### Density, extinction coefficient at 193 nm, volume per atom and band gap of crystals that contain hydrogen

The table below has 8 crystals that contain hydrogen in it. The columns are density, extinction coefficient at 193 nm, volume per atom and band gap. None of it is measured. It all comes from r2SCAN runs in VASP.

```
crystal     structure  density (g/cm³)  extinction coefficient at 193 nm  volume per atom (Å³)  band gap (eV)
CaH2         fluorite            1.755                              0.70                13.275            0.6
Ca4H7F          P-43m            1.938                              0.68                13.306            1.5
CaHF           P4/nmm            2.477                              0.72                13.428            3.1
CaHF            P-43m            2.478                              0.31                13.420            4.2
CaHF           P4_222            2.482                              0.65                13.400            3.8
CaHF     half-Heusler            2.486                              0.66                13.380            5.1
Ca4H3F5         P-43m            2.664                              0.43                13.418            5.4
TiSnH6          Fm-3m            2.753                              1.78                13.015            0.0
```

- Now compare the extinction coefficient at 193 nm with the band gap. A higher extinction coefficient at 193 nm mostly comes with a smaller band gap.
- Here's an exception. The extinction coefficient at 193 nm of CaHF (P4/nmm), 0.72, is higher than the 0.70 of CaH2. Even so, the band gap of CaHF (P4/nmm) is larger: 3.1 eV, where CaH2 has 0.6 eV.
- The extinction coefficient at 193 nm runs from 0.31 for CaHF (P-43m) up to 1.78 for TiSnH6.